Net spin moments per atom of crystals of three elements

Values of net spin moments per atom for 10 crystals of three elements are given below. They were computed with FLEUR using PBE. Input structures: relaxed with LDA. The column for mean atomic mass is computed from the formula alone.

```
crystal,structure,mean atomic mass (u),net moment per atom (μB)
FePd3Pt4,P-4m2,144,0.587
FeNi3Pt4,P-4m2,127,0.766
FePd6Si,P4/mmm,90,0.000
TiInNi,Amm2,74,0.164
Ce2SnS5,Pbam,70,0.186
NaErS2,R-3m,64,0.750
Mn3GaN,Pm-3m,50,0.546
CrAl2Fe,P4/mmm,40,0.000
VOF,R-3,29,0.667
VOF,P2_1/c,29,0.667
```

Net spin moment per atom and mean atomic mass show no clear relation in this table.